## Record of mean nearest-neighbour distance, density of states near the Fermi level and work function for films with (010) faces

Below: mean nearest-neighbour distance, density of states near the Fermi level and work function for 12 films with (010) faces, as calculated with AM05 in SIESTA 5.4.2.

| crystal | crystal structure | film | mean nearest-neighbour distance (Å) | DOS within 0.2 eV of the Fermi level (states/eV per atom) | work function (eV) |
|---|---|---|---|---|---|
| Ag3NO3(010) | – | 9 Å, N at the surface | 2.0239 | 0.5 | 5.40 |
| NiCu2Sn(010) | P2_1/m | 6.4 Å | 2.5457 | 0.5 | 4.53 |
| Ag3O4(010) | – | 9 Å, O at the surface | 2.0309 | 0.6 | 6.03 |
| PtSi(010) | Pnma | 3.6 Å | 2.4479 | 0.6 | 5.05 |
| TiTaSi2(010) | – | 8 Å, Ta at the surface | 2.6411 | 0.7 | 3.59 |
| HfTiSi2(010) | – | 8 Å, Hf at the surface | 2.6435 | 0.7 | 3.13 |
| TiSi(010) | – | 8 Å, Ti at the surface | 2.6409 | 0.8 | 3.26 |
| TiMoSi2(010) | – | 8 Å, Mo at the surface | 2.6405 | 0.9 | 3.96 |
| VNi4Mo(010) | – | 7 Å, Mo at the surface | 2.4648 | 1.3 | 4.16 |
| VCrNi4(010) | – | 7 Å, Cr at the surface | 2.4075 | 1.3 | 4.14 |
| VNi2(010) | – | 7 Å, V at the surface | 2.4282 | 1.3 | 3.99 |
| TaNb(010) | Cmme | 4.7 Å | 2.6851 | 1.4 | 4.16 |

- In most cases, a crystal with a larger mean nearest-neighbour distance showed a smaller work function.
- Against this tendency, the work function of TaNb(010) (4.16 eV) was larger than that of TiMoSi2(010) (3.96 eV), even though TaNb(010) had the larger mean nearest-neighbour distance (2.6851 Å against 2.6405 Å).
- The mean nearest-neighbour distance was largest for TaNb(010) (2.6851 Å) and smallest for Ag3NO3(010) (2.0239 Å).